This table collects calculated transverse speed of sound and Young's modulus for 9 crystals that contain barium. The calculations were carried out in MACE 0.3.16 with MACE-MPA-0.

```
crystal                    transverse speed of sound (km/s)  Young's modulus (GPa)
Ba2SrPb3O9 (Pm)                                         1.7                  61.74
BaZrPI (R3m)                                            1.8                  46.97
BaCdO2 (P4/mmm)                                         2.3                  90.33
BaSrZnTeO6 (F-43m)                                      2.9                 132.00
BaRuO3 (cubic perovskite)                               2.9                 162.02
BaSr2Hf3O9 (Cmmm)                                       3.6                 243.41
Ba2TiNbO6 (Fm-3m)                                       3.8                 220.93
BaSrHfTiO6 (Pmmm)                                       3.8                 245.49
KBaZrNbO6 (F-43m)                                       4.1                 224.27
```

The data suggest that the Young's modulus tends to increase with the transverse speed of sound, even if not every crystal follows this. Ba2TiNbO6 and BaSr2Hf3O9 are a case where the tendency fails, since Ba2TiNbO6 has the higher transverse speed of sound (3.8 km/s compared with 3.6 km/s) but a Young's modulus that is lower (220.93 GPa compared with 243.41 GPa). Looking at the Young's modulus, the two ends of the range are BaSrHfTiO6 at 245.49 GPa and BaZrPI at 46.97 GPa.

Calculations of this kind do not show whether all of these crystals can actually be made, and some of them exist only on paper.